### Computed minimum optical phonon frequency and density of states near the Fermi level for crystals that contain molybdenum

The table lists the minimum optical phonon frequency and density of states near the Fermi level of 12 crystals that contain molybdenum. All values come from calculations with PBEsol in Quantum ESPRESSO 7.5.

| crystal | structure | min. optical phonon at Γ (cm⁻¹) | DOS within 0.2 eV of the Fermi level (states/eV per atom) |
|---|---|---|---|
| PtIrMo6 | Pm-3 | 95.04 | 1.205 |
| RuMo | R-3m | 114.03 | 1.002 |
| NbVMo | I4mm | 196.99 | 0.954 |
| TaCo2Mo | Cmmm | 63.59 | 0.914 |
| Al2Ru3Mo3 | R32 | 98.70 | 0.802 |
| TiMoSi2 | P-6m2 | 175.76 | 0.511 |
| NbMo3 | Cmmm | 108.97 | 0.491 |
| NbWMo2 | Heusler | 188.76 | 0.488 |
| Ta2MoN3 | P-6m2 | 120.56 | 0.393 |
| TaMoN2 | P-3m1 | 172.49 | 0.385 |
| MoSiC2 | P6_3mc | 76.59 | 0.346 |
| WMoSiC | P3m1 | 169.70 | 0.342 |

The table places NbVMo at the top in minimum optical phonon frequency with 196.99 cm⁻¹ and TaCo2Mo at the bottom with 63.59 cm⁻¹. In these crystals, the minimum optical phonon frequency does not follow the density of states near the Fermi level in any clear way. Averaged over the 3 crystals that contain niobium, the minimum optical phonon frequency is 164.91 cm⁻¹. The remaining crystals average 120.72 cm⁻¹. With densities of states near the Fermi level of 0.491 states/eV per atom and 0.488 states/eV per atom, NbMo3 and NbWMo2 are close in density of states near the Fermi level. Their minimum optical phonon frequencies, 108.97 cm⁻¹ and 188.76 cm⁻¹, are not.